Listed below are 17 crystals of four elements with their mean nearest-neighbour distance, density of states near the Fermi level and density, each worked out in Quantum ESPRESSO 7.5 with LDA.

| crystal | structure | mean nearest-neighbour distance (Å) | DOS within 0.2 eV of the Fermi level (states/eV per atom) | density (g/cm³) |
|---|---|---|---|---|
| CsKWF6 | F-43m | 2.187 | 1.617 | 5.1 |
| VAlFeCo | F-43m | 2.426 | 0.953 | 7.3 |
| HfRu2MoN2 | P4mm | 2.049 | 0.746 | 11.5 |
| Li2NbOsO6 | R3 | 1.934 | 0.582 | 6.5 |
| KNbCuN2 | P-4m2 | 2.190 | 0.499 | 4.6 |
| TiNb2SiC4 | P3m1 | 1.977 | 0.454 | 5.2 |
| Ti2MoCN2 | I4/mmm | 2.096 | 0.428 | 6.8 |
| TiTaAl3Co | Amm2 | 2.595 | 0.427 | 7.2 |
| Ti2VCN2 | I4/mmm | 2.056 | 0.390 | 5.8 |
| ZrHfSiB | P4/mmm | 2.525 | 0.380 | 7.9 |
| Sr2VMoO6 | P4/mmm | 2.057 | 0.349 | 6.1 |
| HfW2MoN2 | P4mm | 2.140 | 0.326 | 15.3 |
| SrNbSeO2 | P4/mmm | 2.294 | 0.305 | 5.8 |
| TiMo3CN3 | P3m1 | 2.132 | 0.298 | 8.4 |
| Sr2MnMoO6 | P4/mmm | 2.047 | 0.264 | 6.2 |
| LiCdPtSn | F-43m | 2.783 | 0.253 | 10.8 |
| Ga3InAs2N2 | Amm2 | 2.131 | 0.177 | 6.1 |

Looking down the density of states near the Fermi level column, the largest value belongs to CsKWF6 (1.617 states/eV per atom) and the smallest to Ga3InAs2N2 (0.177 states/eV per atom). For these crystals, the density of states near the Fermi level and the density appear to vary independently of each other.